# Point defects in crystals that contain oxygen and their gap between filled and empty levels and maximum atomic spin moment

This table covers 17 point defects in crystals that contain oxygen. It gives their gap between filled and empty levels and maximum atomic spin moment, calculated with B3LYP. The program was VASP 6.6.1. A relaxation with r2SCAN preceded these calculations.

| crystal | crystal structure | defect | gap between filled and empty levels (eV) | max. spin moment of an atom (μB) |
|---|---|---|---|---|
| TiVO3 | R3c | Mn-doped, cell of 40 atoms | 1.285 | 4.4 |
| MgCr2O4 | spinel | 25% Mn | 2.408 | 3.7 |
| Ba6Ni5O15 | R32 | Pd-doped, cell of 26 atoms | 2.631 | 1.7 |
| HfVO4 | Pmn2_1 | Bi-doped, cell of 24 atoms | 2.236 | 1.0 |
| HfSn3O8 | C222 | 4.17% N | 3.309 | 0.6 |
| ZrHfO4 | Pc | La-doped, cell of 24 atoms | 2.034 | 0.6 |
| Mg4HfTiO8 | P222_1 | Mg vacancy (site 2 of 3), cell of 27 atoms | 0.000 | 0.5 |
| Ba2TaGaO6 | Fm-3m | In-doped, cell of 40 atoms | 1.341 | 0.5 |
| YVO4 | I4_1/a | W-doped, cell of 24 atoms | 0.000 | 0.5 |
| Al2O3 | C2/m | Ge-doped, cell of 30 atoms | 1.651 | 0.4 |
| Li2CrO4 | Cmcm | 25% V | 0.000 | 0.3 |
| SiO2 | C2/c | Al-doped, cell of 24 atoms | 0.000 | 0.2 |
| AgReO4 | I4_1/a | Mo-doped, cell of 24 atoms | 0.000 | 0.2 |
| LiIO3 | P6_3 | I vacancy, cell of 29 atoms | 0.000 | 0.1 |
| K2TaNbO6 | Fm-3m | K vacancy, cell of 39 atoms | 0.000 | 0.1 |
| YTaO4 | I-4m2 | O vacancy (next to 2 Ta), cell of 29 atoms | 1.023 | 0.0 |
| WO3 | P4/ncc | O vacancy (next to 2 W), cell of 31 atoms | 0.000 | 0.0 |

- Crystals that contain vanadium: 3 entries, mean maximum atomic spin moment 2.0 μB. All others: mean maximum atomic spin moment 0.6 μB.
- As a rule, the maximum atomic spin moment is larger where the gap between filled and empty levels is larger. The rule is not strict.
- Compare HfSn3O8 with 4.17% N and Mn-doped TiVO3. The gap between filled and empty levels of HfSn3O8 with 4.17% N is larger: 3.309 eV against 1.285 eV. But its maximum atomic spin moment is smaller: 0.6 μB against 4.4 μB.
- Likewise, the gap between filled and empty levels of the O vacancy in YTaO4, 1.023 eV, is larger than that of the Mg vacancy in Mg4HfTiO8, 0.000 eV. The maximum atomic spin moment of the O vacancy in YTaO4 is smaller, however: 0.0 μB compared with 0.5 μB.